Listed here are 13 crystals that contain sulfur with their density, band gap and mean nearest-neighbour distance. These are calculated values, obtained with LAK in VASP, not measurements.

| crystal | density (g/cm³) | band gap (eV) | mean nearest-neighbour distance (Å) |
|---|---|---|---|
| HgS (zinc blende) | 6.99 | 0.000 | 2.618 |
| Cd6Te3Se2S (P3m1) | 5.20 | 0.578 | 2.739 |
| OsS2 (Pa-3) | 9.16 | 0.591 | 2.276 |
| YAgSO (I-4m2) | 5.35 | 0.679 | 2.512 |
| SnPb2S3 (P-3m1) | 6.33 | 0.829 | 3.008 |
| Bi2SO2 (I4/mmm) | 8.63 | 1.354 | 2.517 |
| Cd2SeS (P-4m2) | 4.90 | 1.408 | 2.621 |
| CsPt2S3 (R-3m) | 6.42 | 1.522 | 2.579 |
| CdS (zinc blende) | 4.50 | 1.740 | 2.587 |
| MgZnSeS (P3m1) | 3.58 | 2.691 | 2.451 |
| Na3SbS4 (I-43m) | 2.82 | 2.732 | 2.577 |
| Sr2SeS (P4/mmm) | 3.98 | 2.994 | 3.103 |
| MgS2 (Pa-3) | 2.55 | 3.210 | 2.254 |

Among these crystals the band gap is largest for MgS2 and smallest for HgS, with values of 3.210 eV and 0.000 eV. As a rule, crystals with a larger band gap have a lower density, though the tendency is not strict. Bi2SO2 and Cd6Te3Se2S show an exception. The band gap is larger for Bi2SO2 (1.354 eV, against 0.578 eV for Cd6Te3Se2S), yet the density of Bi2SO2 is higher: 8.63 g/cm³ against 5.20 g/cm³.